### Computed formation energy, bulk modulus and volume per atom across crystals that contain rhodium

The formation energy, bulk modulus and volume per atom of 10 crystals that contain rhodium were computed in the unnamed code at the HSE06 level and are listed here.

```
crystal            formation energy (eV/atom)  bulk modulus (GPa)  volume per atom (Å³)
Al3Rh2Ru (P4/mmm)                       -1.24                 220                13.084
NbAl5Rh4 (P4/mmm)                       -1.16                 200                13.765
SrRhAs (P6_3/mmc)                       -0.92                  80                23.114
Al4Ni3Rh (P4/mmm)                       -0.85                 181                12.139
Al4CoNi2Rh (Pmmm)                       -0.78                 187                12.001
TiRh7 (Fm-3m)                           -0.40                 279                13.602
NbNi2Rh (P4/mmm)                        -0.39                 247                12.751
Rh2WMo (P4/mmm)                         -0.22                 318                14.350
Rh7Sn (Fm-3m)                           -0.20                 261                14.160
RhIrW6 (Pm-3)                            0.06                 335                15.356
```

At 335 GPa, the bulk modulus of RhIrW6 is the highest in the set, and at 80 GPa, that of SrRhAs is the lowest. Crystals with a higher bulk modulus mostly have a higher formation energy as well. Al3Rh2Ru and Al4Ni3Rh run against this tendency: Al3Rh2Ru has the higher bulk modulus (220 GPa against 181 GPa), yet its formation energy is lower, -1.24 eV/atom against -0.85 eV/atom.